**Results for crystals of four elements, mean nearest-neighbour distance and effective hole mass**

For 7 crystals of four elements, I calculated mean nearest-neighbour distance and effective hole mass with r2SCAN in VASP 6.6.1, and the table collects them. Mean atomic mass in the table comes from the formula, not from the calculations.

| crystal | structure | mean nearest-neighbour distance (Å) | mean atomic mass (u) | hole mass (mₑ) |
|---|---|---|---|---|
| Nb2SnPb3O9 | Cm | 2.054 | 71.34 | 2.64 |
| ZnGe2SnO7 | C2 | 1.796 | 40.12 | 2.34 |
| Hf2GeSnO8 | Pmmm | 1.971 | 56.36 | 1.69 |
| BaHfAl2O6 | I-42m | 2.013 | 46.58 | 1.02 |
| AgHgSbS3 | Cc | 2.441 | 87.73 | 0.77 |
| YScAl2N4 | Cm | 2.058 | 30.48 | 0.56 |
| Y2Sc5InN8 | Pm | 2.279 | 39.34 | 0.48 |

In general, a larger mean nearest-neighbour distance goes with a smaller effective hole mass in this table. Against the tendency, Nb2SnPb3O9 and Hf2GeSnO8 stand the other way round in effective hole mass: Nb2SnPb3O9 has the larger mean nearest-neighbour distance (2.054 Å vs. 1.971 Å), but an effective hole mass of 2.64 mₑ, which is larger than 1.69 mₑ.

Between Nb2SnPb3O9 and YScAl2N4 there is little difference in mean nearest-neighbour distance (2.054 Å vs. 2.058 Å), but a clear one in effective hole mass (2.64 mₑ vs. 0.56 mₑ). For ZnGe2SnO7 the mean nearest-neighbour distance is 1.796 Å, the smallest in the set, whereas AgHgSbS3 reaches 2.441 Å, the largest.